Computed Debye temperature, bulk modulus and Young's modulus of selected crystals of space group Fd-3m

This table collects calculated Debye temperature, bulk modulus and Young's modulus for 10 crystals of space group Fd-3m. The calculations were carried out in MACE with MACE-MPA-0.

\begin{tabular}{lrrr}
\hline
crystal & elastic Debye temperature (K) & bulk modulus (GPa) & Young's modulus (GPa) \\
\hline
In3Te4 & 131 & 39.4 & 26 \\
KRu2S6 & 134 & 44.1 & 13 \\
LiInTe2 & 190 & 30.5 & 43 \\
CsAlS2 & 199 & 38.4 & 28 \\
KFe2S6 & 202 & 48.6 & 24 \\
Al3Te4 & 226 & 50.7 & 56 \\
Sn3N4 & 459 & 162.8 & 203 \\
Ta2Ge2O7 & 470 & 147.2 & 202 \\
Sn2As2O7 & 499 & 152.8 & 189 \\
TiNbN2 & 663 & 288.5 & 335 \\
\hline
\end{tabular}

Looking at the Debye temperature, the two ends of the range are TiNbN2 at 663 K and In3Te4 at 131 K. Crystals whose bulk modulus is higher mostly turn out to have a higher Debye temperature as well. In3Te4 and LiInTe2 are a case where the tendency fails, since In3Te4 has the higher bulk modulus (39.4 GPa compared with 30.5 GPa) but a Debye temperature that is lower (131 K compared with 190 K).